# The substitution energy, change in volume per atom and distance to the site's neighbours of potassium-doped crystals

Calculated values of the substitution energy, change in volume per atom and distance to the site's neighbours are given below for 10 potassium-doped crystals. They were obtained with PET-MAD-S 1.6, using UPET 0.3.1.

```
crystal     crystal structure                     defect  substitution energy (eV)  change in volume (%)  mean distance to neighbours (Å)
SrCu4As2                 R-3m  K-doped, cell of 28 atoms                     1.391                   0.9                            3.393
SrSi2                I4_1/amd  K-doped, cell of 30 atoms                     1.601                   0.3                            3.339
BaAl4                  I4/mmm  K-doped, cell of 25 atoms                     1.622                  -0.5                            3.556
Ba2SrSi6                  P-1  K-doped, cell of 36 atoms                     1.070                  -0.1                            3.702
BaSrZrGeO6              F-43m  K-doped, cell of 40 atoms                     3.715                  -0.9                            2.846
BaGa6Ir                P4/mmm  K-doped, cell of 32 atoms                     1.771                  -0.3                            3.434
LaPd2Sb2               P4/nmm  K-doped, cell of 30 atoms                     2.000                   0.5                            3.609
Rb4Au7Sn2                R-3m  K-doped, cell of 26 atoms                     0.082                  -0.3                            3.871
Rb2TeBr6                Fm-3m  K-doped, cell of 36 atoms                     0.217                  -0.4                            3.811
SrCd                CsCl type  K-doped, cell of 32 atoms                     0.880                   0.6                            3.558
```

- Among the crystals listed, K-doped BaSrZrGeO6 has the highest substitution energy, at 3.715 eV, whereas the lowest substitution energy, 0.082 eV, belongs to K-doped Rb4Au7Sn2.
- As a rule, though not without exceptions, the crystals with the larger distances to the site's neighbours are those with the lower substitution energies.
- The tendency does not hold for K-doped LaPd2Sb2 and K-doped SrCu4As2. Here K-doped LaPd2Sb2 has the larger distance to the site's neighbours (3.609 Å, against 3.393 Å for K-doped SrCu4As2), but its substitution energy, 2.000 eV, is higher than the 1.391 eV found for K-doped SrCu4As2.
- K-doped BaGa6Ir and K-doped SrSi2 constitute a further case in which the tendency is not obeyed. Despite the larger distance to the site's neighbours of K-doped BaGa6Ir (3.434 Å, as against 3.339 Å), the substitution energy calculated for K-doped BaGa6Ir, 1.771 eV, is higher than the 1.601 eV of K-doped SrSi2.
- When the 4 crystals that contain barium are taken separately, their substitution energies average 2.045 eV. The other crystals average 1.028 eV.

Only neutral defects are considered, and the atoms added or removed are exchanged with the pure elements.